The table lists the mean nearest-neighbour distance, band gap and density of 20 crystals of space group P-43m, calculated with AM05 in SIESTA. The mean atomic mass is fixed by the formula and does not depend on the calculations.

```json
[
  {"crystal": "HgPb3S4", "mean nearest-neighbour distance (Å)": 2.6797, "band gap (eV)": 0.210, "mean atomic mass (u)": 118.8, "density (g/cm³)": 5.98},
  {"crystal": "In4Sb3As", "mean nearest-neighbour distance (Å)": 2.7542, "band gap (eV)": 0.000, "mean atomic mass (u)": 112.4, "density (g/cm³)": 5.53},
  {"crystal": "In4Sb3N", "mean nearest-neighbour distance (Å)": 2.4877, "band gap (eV)": 0.000, "mean atomic mass (u)": 104.8, "density (g/cm³)": 5.90},
  {"crystal": "NbCu3Te4", "mean nearest-neighbour distance (Å)": 2.6112, "band gap (eV)": 0.939, "mean atomic mass (u)": 99.2, "density (g/cm³)": 6.30},
  {"crystal": "Cs4MoS4", "mean nearest-neighbour distance (Å)": 2.8342, "band gap (eV)": 0.281, "mean atomic mass (u)": 84.0, "density (g/cm³)": 3.66},
  {"crystal": "NbCu3Se4", "mean nearest-neighbour distance (Å)": 2.4551, "band gap (eV)": 1.412, "mean atomic mass (u)": 74.9, "density (g/cm³)": 5.49},
  {"crystal": "Si3Ge4Pb", "mean nearest-neighbour distance (Å)": 2.4716, "band gap (eV)": 0.000, "mean atomic mass (u)": 72.7, "density (g/cm³)": 5.06},
  {"crystal": "SiGe7", "mean nearest-neighbour distance (Å)": 2.4469, "band gap (eV)": 0.164, "mean atomic mass (u)": 67.1, "density (g/cm³)": 4.84},
  {"crystal": "In4PN3", "mean nearest-neighbour distance (Å)": 2.2501, "band gap (eV)": 0.000, "mean atomic mass (u)": 66.5, "density (g/cm³)": 6.11},
  {"crystal": "ZnCd3S4", "mean nearest-neighbour distance (Å)": 2.4271, "band gap (eV)": 1.462, "mean atomic mass (u)": 66.4, "density (g/cm³)": 4.65},
  {"crystal": "Zn4Se3S", "mean nearest-neighbour distance (Å)": 2.3991, "band gap (eV)": 1.568, "mean atomic mass (u)": 66.3, "density (g/cm³)": 4.95},
  {"crystal": "Rb4MoS4", "mean nearest-neighbour distance (Å)": 2.7679, "band gap (eV)": 0.237, "mean atomic mass (u)": 62.9, "density (g/cm³)": 3.09},
  {"crystal": "ScIn3N4", "mean nearest-neighbour distance (Å)": 2.1256, "band gap (eV)": 1.200, "mean atomic mass (u)": 55.7, "density (g/cm³)": 5.99},
  {"crystal": "Zn4SeS3", "mean nearest-neighbour distance (Å)": 2.3617, "band gap (eV)": 2.019, "mean atomic mass (u)": 54.6, "density (g/cm³)": 4.41},
  {"crystal": "NbCu3S4", "mean nearest-neighbour distance (Å)": 2.3263, "band gap (eV)": 1.717, "mean atomic mass (u)": 51.5, "density (g/cm³)": 4.17},
  {"crystal": "Cu4SO", "mean nearest-neighbour distance (Å)": 1.8800, "band gap (eV)": 1.229, "mean atomic mass (u)": 50.4, "density (g/cm³)": 5.36},
  {"crystal": "Ga4PN3", "mean nearest-neighbour distance (Å)": 2.0427, "band gap (eV)": 0.000, "mean atomic mass (u)": 44.0, "density (g/cm³)": 5.39},
  {"crystal": "Si7Ge", "mean nearest-neighbour distance (Å)": 2.3732, "band gap (eV)": 0.345, "mean atomic mass (u)": 33.7, "density (g/cm³)": 2.70},
  {"crystal": "Al3BP4", "mean nearest-neighbour distance (Å)": 2.1734, "band gap (eV)": 1.034, "mean atomic mass (u)": 27.0, "density (g/cm³)": 2.46},
  {"crystal": "B4PN3", "mean nearest-neighbour distance (Å)": 1.6635, "band gap (eV)": 1.476, "mean atomic mass (u)": 14.5, "density (g/cm³)": 3.29}
]
```

Values of mean nearest-neighbour distance range from 1.6635 Å for B4PN3 to 2.8342 Å for Cs4MoS4. As a tendency, a higher mean atomic mass goes with a larger mean nearest-neighbour distance. Compare NbCu3Se4 with Rb4MoS4: the mean atomic mass is 74.9 u against 62.9 u, so higher for NbCu3Se4, while the mean nearest-neighbour distance of NbCu3Se4 is smaller, 2.4551 Å against 2.7679 Å. Along the series NbCu3S4 2.3263 Å, NbCu3Se4 2.4551 Å, NbCu3Te4 2.6112 Å, where one element moves down its group, the mean nearest-neighbour distance rises at every step.